The table lists the work function and density of states near the Fermi level of 13 films with (11-20) faces, calculated with LDA in SIESTA 5.4.2. All crystal structures had first been relaxed with r2SCAN, and the calculations start from these.

| crystal | crystal structure | film | work function (eV) | DOS within 0.2 eV of the Fermi level (states/eV per atom) |
|---|---|---|---|---|
| AgRu(11-20) | R-3m | 9.5 Å | 4.476 | 1.459 |
| Ti2TaW3(11-20) | P3m1 | 9.0 Å | 4.452 | 1.198 |
| Sc3S2(11-20) | R-3m | 7.1 Å | 2.890 | 1.001 |
| In2AsP(11-20) | R-3m | 5.9 Å | 4.695 | 0.806 |
| HfNbC2(11-20) | P-6m2 | 9.6 Å | 3.416 | 0.617 |
| TaNbCN(11-20) | P3m1 | 9.0 Å | 3.968 | 0.593 |
| NbWCN(11-20) | P3m1 | 7.3 Å | 4.221 | 0.571 |
| YNbN2(11-20) | P6_3/mmc | 6.3 Å | 2.573 | 0.538 |
| Pd2Te3(11-20) | R-3 | 10.6 Å | 5.130 | 0.506 |
| Ta2CN(11-20) | P3m1 | 9.7 Å | 4.093 | 0.446 |
| CuAuSnBi(11-20) | P3m1 | 8.7 Å | 4.581 | 0.420 |
| Ag(11-20) | R-3m | 5.7 Å | 4.357 | 0.355 |
| Zr2Ti2C3N(11-20) | R-3m | 7.9 Å | 3.504 | 0.307 |

In this table, the work function and the density of states near the Fermi level show no clear relation to each other. Among the crystals, 4 contain niobium. Their mean work function is 3.545 eV, while the other crystals have a mean of 4.242 eV. No crystal in the table has a work function above that of Pd2Te3(11-20), which is 5.130 eV, and none has one below that of YNbN2(11-20), which is 2.573 eV.